### Record of mean nearest-neighbour distance and formation energy for crystals of space group C2/m

This entry records the mean nearest-neighbour distance and formation energy of 18 crystals of space group C2/m. The values came from PBE calculations run in VASP. Mean atomic masses were taken from the formulas, not from the calculations.

| crystal | mean nearest-neighbour distance (Å) | formation energy (eV/atom) | mean atomic mass (u) |
|---|---|---|---|
| Zr6CuAu2 | 2.9389 | -0.33 | 111.65 |
| KAg3Se2 | 2.7696 | -0.42 | 86.77 |
| NaAgAuAs | 2.6707 | -0.20 | 100.69 |
| AlIn2Sb2P | 2.6685 | 0.03 | 88.52 |
| Ba2LaNbS6 | 2.6443 | -1.67 | 69.88 |
| Zn4Cu | 2.6126 | -0.04 | 65.01 |
| Ni2Cu3 | 2.5158 | 0.02 | 61.60 |
| TaCu | 2.5094 | 0.26 | 122.25 |
| IrSe2 | 2.4826 | -0.32 | 116.72 |
| Mn4AlGaP4 | 2.3603 | -0.23 | 44.04 |
| Hf2VC3 | 2.1920 | -0.74 | 73.99 |
| Na2HfCoO4 | 2.1793 | -2.12 | 43.42 |
| ZrTiN2 | 2.1733 | -1.70 | 41.78 |
| Ti5Nb2N7 | 2.1258 | -1.54 | 37.37 |
| Nb4C3N2 | 2.0746 | -0.51 | 48.41 |
| Lu6TaNbO14 | 2.0684 | -3.41 | 70.35 |
| NaZr2CoF11 | 2.0579 | -3.23 | 31.56 |
| HfTa2V4N7 | 2.0523 | -1.09 | 60.16 |

Of the crystals in the table, Zr6CuAu2 had the largest mean nearest-neighbour distance (2.9389 Å) and HfTa2V4N7 the smallest mean nearest-neighbour distance (2.0523 Å). Crystals with a larger mean nearest-neighbour distance mostly had a higher mean atomic mass as well. One case ran the other way: Mn4AlGaP4, with the larger mean nearest-neighbour distance (2.3603 Å against 2.0684 Å for Lu6TaNbO14), had a mean atomic mass of 44.04 u, lower than the 70.35 u of Lu6TaNbO14. Similar mean nearest-neighbour distance did not mean similar mean atomic mass here. For Ni2Cu3 and TaCu the mean nearest-neighbour distance was 2.5158 Å and 2.5094 Å, while the mean atomic mass was 61.60 u and 122.25 u.